For each of the 6 crystals that contain germanium below, the formation energy and mean nearest-neighbour distance were calculated with PBE, using VASP 6.6.1.

| crystal | structure | formation energy (eV/atom) | mean nearest-neighbour distance (Å) |
|---|---|---|---|
| ZrSi2GeO8 | R3m | -2.5664 | 1.66 |
| Si7GeC8 | R3m | -0.1826 | 1.90 |
| Ni2Ru2Si3Ge | Pm | -0.5002 | 2.37 |
| Ir4Si3Ge | Pm | -0.5794 | 2.44 |
| Si9GeSn6 | R3m | 0.1505 | 2.48 |
| GeSnSe4 | Cmmm | -0.0220 | 2.63 |

The highest formation energy here belongs to Si9GeSn6 (0.1505 eV/atom), and the lowest to ZrSi2GeO8 (-2.5664 eV/atom). On the whole, the formation energy tends to be higher where the mean nearest-neighbour distance is larger. The tendency does not hold for Ir4Si3Ge and Si7GeC8. Although Ir4Si3Ge has a larger mean nearest-neighbour distance (2.44 Å, against 1.90 Å for Si7GeC8), its formation energy of -0.5794 eV/atom is lower than the -0.1826 eV/atom of Si7GeC8.